Crystals that contain sulfur: band gap and shear modulus

I calculated the band gap and shear modulus of 11 crystals that contain sulfur with PBEsol, using VASP, and the table lists the results.

| crystal | band gap (eV) | shear modulus (GPa) |
|---|---|---|
| AlGaAg2S4 (I-4) | 1.39 | 21.52 |
| Mg2HgS3 (P3m1) | 1.05 | 16.92 |
| Na4Mg2Se3S (Fmm2) | 2.30 | 10.78 |
| Na2MgSnSe3S (Cm) | 0.95 | 5.78 |
| Sn4PbS5 (I4/mmm) | 0.00 | 31.84 |
| ZrHfSi2S2 (Imma) | 0.00 | 93.70 |
| ZnCd2HgSe3S (Pm) | 0.19 | 17.30 |
| CdPtS2 (P4/mmm) | 0.00 | 39.57 |
| BaSn2PbS4 (C2/m) | 0.70 | 25.44 |
| CdHgTeS (P4/mmm) | 0.00 | 24.94 |
| Na4SeS (Pmmn) | 2.10 | 16.79 |

A larger band gap mostly goes with a lower shear modulus in this table. AlGaAg2S4 has a larger band gap than Na2MgSnSe3S (1.39 eV against 0.95 eV), yet its shear modulus is higher: 21.52 GPa against 5.78 GPa. The highest shear modulus in the table belongs to ZrHfSi2S2 (93.70 GPa), the lowest to Na2MgSnSe3S (5.78 GPa).